Below are 14 gallium-doped crystals with their substitution energy, change in volume per atom and distance to the site's neighbours. We computed them with PET-OMat-S+D3(BJ), using UPET.

| crystal | crystal structure | defect | substitution energy (eV) | change in volume (%) | mean distance to neighbours (Å) |
|---|---|---|---|---|---|
| GeSn3Se8 | P-3m1 | Ga-doped, cell of 36 atoms | 0.3 | -2.21 | 2.63 |
| Li2AlInS4 | I-4 | Ga-doped, cell of 32 atoms | -0.3 | -1.62 | 2.30 |
| Zn2GeSnO6 | R3 | Ga-doped, cell of 40 atoms | -0.2 | -0.67 | 1.94 |
| MgZnSiGeO6 | R3 | Ga-doped, cell of 40 atoms | 3.6 | -0.62 | 2.05 |
| ScZnAlO4 | R3m | Ga-doped, cell of 28 atoms | 0.5 | 0.27 | 1.90 |
| MgZn2O3 | Cm | Ga-doped, cell of 36 atoms | -0.3 | 0.29 | 1.90 |
| Zn2GeSnN4 | Pc | Ga-doped, cell of 32 atoms | 0.6 | 0.35 | 1.94 |
| MgZn5Te3S3 | Pm | Ga-doped, cell of 24 atoms | 0.8 | 0.72 | 2.55 |
| Si3Ge3N8 | P-6 | Ga-doped, cell of 28 atoms | 0.7 | 0.82 | 1.89 |
| Ge3N4 | P6_3/m | Ga-doped, cell of 28 atoms | 0.6 | 0.87 | 1.90 |
| ZnCd2S3 | P3m1 | Ga-doped, cell of 24 atoms | 0.8 | 0.91 | 2.40 |
| HfSiC2 | P3m1 | Ga-doped, cell of 36 atoms | 1.4 | 1.05 | 2.11 |
| BSb | zinc blende | Ga-doped, cell of 54 atoms | 0.4 | 2.04 | 2.48 |
| Si3N4 | P31c | Ga-doped, cell of 28 atoms | 3.2 | 2.49 | 1.88 |

The change in volume per atom and the distance to the site's neighbours show no clear relation in this table. The largest distance to the site's neighbours is found for Ga-doped GeSn3Se8 (2.63 Å), the smallest distance to the site's neighbours for Ga-doped Si3N4 (1.88 Å). For the 3 crystals that contain sulfur, the distance to the site's neighbours averages 2.42 Å. The remaining crystals average 2.06 Å.